Calculations with MACE at the MACE-MPA-0 level furnish the Debye temperature, density and minimum optical phonon frequency of the 11 crystals that contain magnesium collected in the following table. The column giving the mean atomic mass is derived from the formula, not from the calculations.

| crystal | structure | mean atomic mass (u) | elastic Debye temperature (K) | density (g/cm³) | min. optical phonon at Γ (cm⁻¹) |
|---|---|---|---|---|---|
| Mg2TiSnO6 | R3 | 31.1 | 599.7 | 4.608 | 170.7 |
| MgAl4CdO8 | F-43m | 26.6 | 637.3 | 4.295 | 159.0 |
| MgScGaO4 | R3m | 29.0 | 575.8 | 4.149 | 113.5 |
| MgVO3 | Cmcm | 24.6 | 472.2 | 2.803 | 98.9 |
| Mg6ZnCdO8 | C2/m | 28.2 | 648.4 | 4.588 | 90.5 |
| MgGaInO4 | Imma | 39.0 | 505.7 | 5.409 | 87.8 |
| MgCdSeS | P3m1 | 61.9 | 224.7 | 3.852 | 59.0 |
| Li4MgRh2Pb | R3m | 58.1 | 243.5 | 6.006 | 57.7 |
| MgZrS3 | Cm | 42.3 | 294.3 | 3.130 | 51.0 |
| Mg3HgSeS3 | P3m1 | 56.1 | 243.5 | 3.692 | 32.2 |
| Mg2Cd6Se5S3 | Cm | 75.9 | 198.1 | 4.502 | 29.9 |

Of the crystals in the table, Mg2TiSnO6 has the highest minimum optical phonon frequency, at 170.7 cm⁻¹, and Mg2Cd6Se5S3 the lowest, at 29.9 cm⁻¹. Taken as a whole, the table shows the Debye temperature increasing with the minimum optical phonon frequency, albeit not in every case. Compare Mg2TiSnO6 with Mg6ZnCdO8. With 170.7 cm⁻¹ against 90.5 cm⁻¹, Mg2TiSnO6 has a higher minimum optical phonon frequency, yet its Debye temperature of 599.7 K is lower than the 648.4 K of Mg6ZnCdO8. If one separates the 6 crystals that contain oxygen from the others, the mean minimum optical phonon frequency is 120.1 cm⁻¹ in the first group and 46.0 cm⁻¹ in the second.

The calculations leave open whether every crystal considered here can be produced, and certain of them are known only as hypothetical structures.